This table gives the band gaps for 6 crystals with the cubic perovskite structure. The values come from calculations with HSE03, done in the unnamed code. All structures had first been relaxed with r2SCAN. The mean atomic mass follows directly from the formula. No calculation is needed for it.

| crystal | mean atomic mass (u) | band gap (eV) |
|---|---|---|
| SrTiO3 | 36.70 | 3.034 |
| BaTiO3 | 46.64 | 2.922 |
| HfGeO3 | 59.82 | 2.369 |
| SrHfO3 | 62.82 | 5.081 |
| HfSnO3 | 69.04 | 2.487 |
| HfPbO3 | 86.74 | 3.306 |

The band gap ranges from 2.369 eV for HfGeO3 to 5.081 eV for SrHfO3. For these crystals, the mean atomic mass and the band gap appear unrelated. Along HfGeO3 2.369 eV, HfSnO3 2.487 eV, HfPbO3 3.306 eV, one element is replaced by the next one down its group. Each step raises the band gap.